# Mean nearest-neighbour distance and surface energy of films that contain cobalt

The table lists the mean nearest-neighbour distance and surface energy of 11 films that contain cobalt, calculated with SevenNet-l3i5 in SevenNet.

```
crystal             crystal structure    film  mean nearest-neighbour distance (Å)  surface energy (J/m²)
CoB(010)                         Cmcm  10.7 Å                                 1.97                   2.37
CoPtSeO(11-20)                    R3m   9.4 Å                                 2.02                   0.06
CoReB(100)                       Pnma  11.1 Å                                 2.15                   3.24
Co4SiGe3(010)                      Cm   3.6 Å                                 2.26                   1.38
CoSi2(111)                   fluorite  18.4 Å                                 2.31                   1.33
Ti2Co2NiSi4(11-20)               P3m1   7.5 Å                                 2.31                   1.63
Co5NiRu(010)                       Cm   5.1 Å                                 2.32                   2.76
CaZrCo4Si4(010)                  C2/m   5.7 Å                                 2.34                   1.80
CoNiSbAs(11-20)                  P3m1   7.4 Å                                 2.36                   0.81
CoRuSiGe(100)                    P2_1   4.6 Å                                 2.42                   1.38
MnAlCoCu(110)                    P4mm   6.3 Å                                 2.45                   1.47
```

For these crystals, the surface energy does not follow the mean nearest-neighbour distance in any clear way. Similar mean nearest-neighbour distance does not mean similar surface energy. For CoSi2(111) and Co5NiRu(010) the mean nearest-neighbour distance is 2.31 Å and 2.32 Å, the surface energy 1.33 J/m² and 2.76 J/m². The surface energy ranges from 0.06 J/m² for CoPtSeO(11-20) to 3.24 J/m² for CoReB(100).